## Calculated maximum zone-centre phonon frequency without LO shift, minimum optical phonon frequency, band gap and volume per atom for crystals that contain oxygen

The table below lists the maximum zone-centre phonon frequency without LO shift, minimum optical phonon frequency, band gap and volume per atom of 7 crystals that contain oxygen, all calculated with PBEsol in GPAW.

```json
[
  {"crystal": "MgZnO2", "structure": "R3m", "max. phonon at Γ, no LO shift (cm⁻¹)": 540.04, "min. optical phonon at Γ (cm⁻¹)": 115.35, "band gap (eV)": 1.61, "volume per atom (Å³)": 11.86},
  {"crystal": "LuTaO4", "structure": "Cmmm", "max. phonon at Γ, no LO shift (cm⁻¹)": 806.33, "min. optical phonon at Γ (cm⁻¹)": -59.87, "band gap (eV)": 2.66, "volume per atom (Å³)": 12.75},
  {"crystal": "SnSO", "structure": "P2_13", "max. phonon at Γ, no LO shift (cm⁻¹)": 518.39, "min. optical phonon at Γ (cm⁻¹)": 103.96, "band gap (eV)": 0.22, "volume per atom (Å³)": 15.58},
  {"crystal": "KPO3", "structure": "R3m", "max. phonon at Γ, no LO shift (cm⁻¹)": 1240.69, "min. optical phonon at Γ (cm⁻¹)": -35.27, "band gap (eV)": 3.08, "volume per atom (Å³)": 17.08},
  {"crystal": "Ag2O", "structure": "Pn-3m", "max. phonon at Γ, no LO shift (cm⁻¹)": 562.16, "min. optical phonon at Γ (cm⁻¹)": 43.01, "band gap (eV)": 0.00, "volume per atom (Å³)": 17.40},
  {"crystal": "RbLuO2", "structure": "R-3m", "max. phonon at Γ, no LO shift (cm⁻¹)": 514.13, "min. optical phonon at Γ (cm⁻¹)": -83.15, "band gap (eV)": 0.50, "volume per atom (Å³)": 18.28},
  {"crystal": "CsIO3", "structure": "R3m", "max. phonon at Γ, no LO shift (cm⁻¹)": 705.55, "min. optical phonon at Γ (cm⁻¹)": 81.88, "band gap (eV)": 2.36, "volume per atom (Å³)": 19.61}
]
```

As a rough rule in this table, the maximum zone-centre phonon frequency without LO shift is higher for crystals whose band gap is larger, although not every pair follows it. One pair that goes against the trend is RbLuO2 and Ag2O. The band gap is 0.50 eV for RbLuO2 and 0.00 eV for Ag2O, while the maximum zone-centre phonon frequency without LO shift is 514.13 cm⁻¹ and 562.16 cm⁻¹, so the maximum zone-centre phonon frequency without LO shift of RbLuO2 is lower despite its larger band gap. The band gap is largest for KPO3, at 3.08 eV, and smallest for Ag2O, at 0.00 eV. The phonon frequencies are given with a sign convention in which imaginary values appear as negative numbers. If you see one, the structure is not stable in the form shown.